We compute the mean nearest-neighbour distance and formation energy of 14 crystals of space group Cm that contain nitrogen with PET-MAD-S 1.6, using UPET, and collect the results in the table below.

| crystal | mean nearest-neighbour distance (Å) | formation energy (eV/atom) |
|---|---|---|
| AlBPN | 1.8021 | -0.4411 |
| GaAl3N4 | 1.8954 | -1.4034 |
| Al5Ga3As4N4 | 1.9681 | -0.2871 |
| Ga2InN3 | 1.9781 | -0.4311 |
| Y3ScGa2N6 | 2.0637 | -1.3658 |
| Nb2V2CN3 | 2.0660 | -1.0527 |
| GaIn5N6 | 2.0699 | -0.1857 |
| Sc3AlGa3N7 | 2.0816 | -1.1965 |
| YSc2Ga3N6 | 2.0999 | -1.0862 |
| AlIn5P2N4 | 2.1490 | -0.2449 |
| TaNbN2 | 2.1581 | -1.1253 |
| AlIn3P2N2 | 2.1585 | -0.2238 |
| Ga6SbAs3PN | 2.2986 | -0.2831 |
| Zr3HfC2N2 | 2.3012 | -1.5951 |

The entries do not reveal a consistent dependence of the formation energy on the mean nearest-neighbour distance. With 2.3012 Å, Zr3HfC2N2 reaches the largest mean nearest-neighbour distance of the set. AlBPN marks the other end with 1.8021 Å.